Calculated change in volume per atom, substitution energy and distance to the site's neighbours of gold-doped crystals

Calculations with MACE-MPA-0 in MACE give the change in volume per atom, substitution energy and distance to the site's neighbours of the 14 gold-doped crystals listed below.

```
crystal    crystal structure                      defect  change in volume (%)  substitution energy (eV)  mean distance to neighbours (Å)
ScAg               CsCl type  Au-doped, cell of 32 atoms                  -0.2                     -1.10                           2.9523
Al5Cu                   Cmmm  Au-doped, cell of 36 atoms                   1.0                     -0.40                           2.8448
CuSn               NiAs type  Au-doped, cell of 32 atoms                   1.6                     -0.34                           2.7888
LiHg               CsCl type  Au-doped, cell of 32 atoms                  -1.1                     -0.31                           2.7864
Cu4Pd                   C2/m  Au-doped, cell of 30 atoms                   0.7                      0.31                           2.6598
CdAs2                 I4_122  Au-doped, cell of 24 atoms                  -1.1                      0.48                           2.6539
HfNi2            cubic Laves  Au-doped, cell of 24 atoms                   2.5                      0.55                           2.5580
AgPd2Sn               P4/mmm  Au-doped, cell of 32 atoms                   0.6                      0.62                           2.9020
Al3NiPtRh               Amm2  Au-doped, cell of 24 atoms                   2.4                      0.83                           2.6928
Ga5Ni                 I4/mcm  Au-doped, cell of 24 atoms                   4.2                      0.86                           2.7512
InCuSe2                I-42d  Au-doped, cell of 32 atoms                  -0.9                      1.47                           2.6147
Ni3C                    R-3c  Au-doped, cell of 32 atoms                   2.5                      1.60                           2.1157
Mg2Pd3O8              P6_3mc  Au-doped, cell of 26 atoms                   1.5                      1.79                           2.1913
MgCd3S4                  R3m  Au-doped, cell of 32 atoms                   0.3                      3.36                           2.5534
```

Au-doped ScAg has the largest distance to the site's neighbours in the table, 2.9523 Å, and Au-doped Ni3C has the smallest, at 2.1157 Å. The distance to the site's neighbours and the substitution energy tend to move in opposite directions: a larger distance to the site's neighbours usually comes with a lower substitution energy.

The tendency does not hold for Au-doped AgPd2Sn and Au-doped LiHg. The distance to the site's neighbours of Au-doped AgPd2Sn is larger (2.9020 Å against 2.7864 Å), but its substitution energy is higher (0.62 eV against -0.31 eV). With almost equal distances to the site's neighbours (2.5580 Å and 2.5534 Å), Au-doped HfNi2 and Au-doped MgCd3S4 still differ clearly in substitution energy, at 0.55 eV and 3.36 eV.

The energies below are for neutral defects, measured against the pure elements as the source and sink of atoms.